## Point defects in crystals that contain titanium compared by distance to the site's neighbours and maximum gap near the Fermi level

Below are 12 point defects in crystals that contain titanium with their distance to the site's neighbours and maximum gap near the Fermi level. The values come from PBEsol calculations in VASP.

| crystal | crystal structure | defect | mean distance to neighbours (Å) | max. gap near the Fermi level (eV) |
|---|---|---|---|---|
| Li2TiGeO5 | P4/nmm | Ga-doped, cell of 36 atoms | 1.8396 | 3.73 |
| Zr2HfTiO8 | I-4 | Ta-doped, cell of 48 atoms | 1.9041 | 3.57 |
| TiSi5C6 | P3m1 | 16.7% N | 1.9237 | 0.58 |
| TiSiC2 | P3m1 | 12.5% V, +2% biaxial strain in the (0001) plane | 1.9632 | 1.23 |
| NaLaTi2O6 | I-42m | 25% Nb | 1.9796 | 2.30 |
| HfTi3O8 | Immm | Nb-doped, cell of 36 atoms | 1.9867 | 2.14 |
| Sr2TiO4 | I4/mmm | Zr-doped, cell of 35 atoms | 2.0559 | 2.13 |
| ZrTiPb2O6 | I4mm | F-doped, cell of 30 atoms | 2.2239 | 2.40 |
| TiCd2SnO6 | R3 | Sb-doped, cell of 40 atoms | 2.2879 | 1.45 |
| SrCaTi2O6 | I-42m | 16.7% Cl | 2.5240 | 2.30 |
| HfTiO4 | Pmn2_1 | Cl-doped, cell of 24 atoms | 2.6733 | 3.00 |
| Ba2HfTiO6 | Fm-3m | Rb-doped, cell of 40 atoms | 2.9197 | 2.45 |

No clear link between the maximum gap near the Fermi level and the distance to the site's neighbours can be seen here. At 2.9197 Å, the distance to the site's neighbours of Rb-doped Ba2HfTiO6 is the largest in the table. That of Ga-doped Li2TiGeO5, 1.8396 Å, is the smallest.